Calculated values of volume per atom, minimum direct gap and effective hole mass for 7 crystals of space group P-6m2 follow. Method: vdW-DF-cx. Program: SIESTA. Unlike the other columns, the mean atomic mass comes from the formula alone.

```
crystal,volume per atom (Å³),minimum direct gap (eV),hole mass (mₑ),mean atomic mass (u)
ZnPbS2,27.26,0.70,1.145,84.2
GaBAsN,16.49,0.76,0.206,42.4
InBAsN,18.03,0.77,1.017,53.6
GaInS2,23.93,0.99,0.321,62.2
WSeS,18.95,1.05,0.727,98.3
GeSiC2,15.03,1.38,0.472,31.2
GaBN2,11.99,1.88,0.546,27.1
```

The largest minimum direct gap belongs to GaBN2 (1.88 eV), the smallest minimum direct gap to ZnPbS2 (0.70 eV). Crystals with a larger volume per atom mostly have a smaller minimum direct gap. Against this, GaInS2 has a larger volume per atom than GaBAsN (23.93 Å³ against 16.49 Å³) but a larger minimum direct gap (0.99 eV against 0.76 eV).